The following values of the density, Poisson's ratio and mean nearest-neighbour distance refer to 9 crystals that contain fluorine and were obtained from PBEsol calculations performed with VASP. The column giving the mean atomic mass follows from the formula and therefore carries no computational uncertainty.

| crystal | structure | density (g/cm³) | Poisson's ratio | mean atomic mass (u) | mean nearest-neighbour distance (Å) |
|---|---|---|---|---|---|
| LiBrF6 | R-3 | 2.752 | 0.27 | 25.1 | 1.919 |
| LiLuF4 | P2/c | 6.310 | 0.38 | 43.0 | 1.965 |
| Li2HF | C2/m | 1.753 | 0.16 | 8.5 | 1.988 |
| KAgF4 | I4/mcm | 3.721 | 0.32 | 37.2 | 2.046 |
| SnPb3F8 | Pm-3m | 7.333 | 0.36 | 74.4 | 2.525 |
| RbSnF3 | cubic perovskite | 4.258 | 0.35 | 52.2 | 2.528 |
| CsLi3F4 | Pm-3m | 2.877 | 0.30 | 28.7 | 2.550 |
| SrBrF | P4/nmm | 4.854 | 0.28 | 62.2 | 2.730 |
| PbBrF | P4/nmm | 7.847 | 0.33 | 102.0 | 2.748 |

Taken as a whole, the data suggest that a higher density is usually accompanied by a higher Poisson's ratio. One departure from this pattern concerns SrBrF and KAgF4. The density of SrBrF is higher (4.854 g/cm³ against 3.721 g/cm³), while its Poisson's ratio is lower (0.28 against 0.32). With 0.38, LiLuF4 shows the highest Poisson's ratio of the set, while Li2HF, with 0.16, shows the lowest.